The following table presents the density, volume per atom and formation energy of 15 crystals of space group P-42m, as calculated with PET-OMat-S using UPET. The mean atomic mass follows from the formula of each compound and is included for reference, not as a calculated result.

```
crystal       density (g/cm³)  volume per atom (Å³)  formation energy (eV/atom)  mean atomic mass (u)
Si5SnC2                   3.7                16.036                      0.3849                  35.4
Si5Sn2C                   3.9                20.539                      0.3472                  48.7
Co8SiN                    7.2                11.829                      0.3013                  51.4
GeSnPb14                  7.7                41.685                      0.2740                 193.3
Si6GeSn                   3.3                22.459                      0.0817                  45.0
In4As2PN                  5.4                24.928                     -0.0576                  81.8
MgZn5As4                  5.0                21.692                     -0.0609                  65.1
Ga4As2PN                  5.0                19.558                     -0.2293                  59.2
AlIn7As8                  5.2                28.803                     -0.2601                  89.4
Al4Sb2AsP                 3.7                25.967                     -0.3018                  57.2
Cu2HgI4                   5.7                34.596                     -0.3382                 119.3
Mg5CdAs4                  3.6                24.543                     -0.3650                  53.4
Ga2FeSe4                  4.9                24.744                     -0.4402                  73.0
Al4As2PN                  3.3                18.850                     -0.5542                  37.8
NaLi2TiCuSe4              3.4                25.116                     -1.0423                  51.6
```

As a rule, though with some deviations, the crystals whose volume per atom is larger are also those whose mean atomic mass is higher. One deviation concerns NaLi2TiCuSe4 and MgZn5As4. The volume per atom is larger for NaLi2TiCuSe4, at 25.116 Å³ against 21.692 Å³, but the mean atomic mass of NaLi2TiCuSe4, 51.6 u, is lower than that of MgZn5As4, 65.1 u. Among the crystals in the table, GeSnPb14 has the largest volume per atom, at 41.685 Å³, and Co8SiN has the smallest volume per atom, at 11.829 Å³. On average, the volume per atom is 17.716 Å³ for the 4 crystals that contain silicon and 26.407 Å³ for the others. The series Al4As2PN 18.850 Å³, Ga4As2PN 19.558 Å³, In4As2PN 24.928 Å³, in which one element is exchanged for heavier members of its group, shows a volume per atom that increases at each step.